The table below lists the density of states near the Fermi level and Fermi velocity of 9 crystals with the bcc structure. I calculated all values with WC in Elk. Before these calculations, I relaxed the crystal structures with a different method, PBEsol.

```
crystal,DOS within 0.2 eV of the Fermi level (states/eV per atom),mean Fermi velocity (×10⁵ m/s)
Cs,1.289,5.28
Mn,2.065,3.27
Fe,0.948,4.22
In,0.462,15.06
Mg,0.423,11.29
Ta,1.310,6.13
Sc,2.518,2.32
Pb,0.574,13.43
Ni,1.691,2.71
```

Of all entries, In has the highest Fermi velocity, at 15.06 ×10⁵ m/s, and Sc the lowest, at 2.32 ×10⁵ m/s. On the whole, Fermi velocity falls as density of states near the Fermi level rises in this table, though not in every case. Among the exceptions I count Ta and Fe. Here the crystal with the higher density of states near the Fermi level, Ta (1.310 states/eV per atom against 0.948 states/eV per atom), has the higher Fermi velocity (6.13 ×10⁵ m/s against 4.22 ×10⁵ m/s).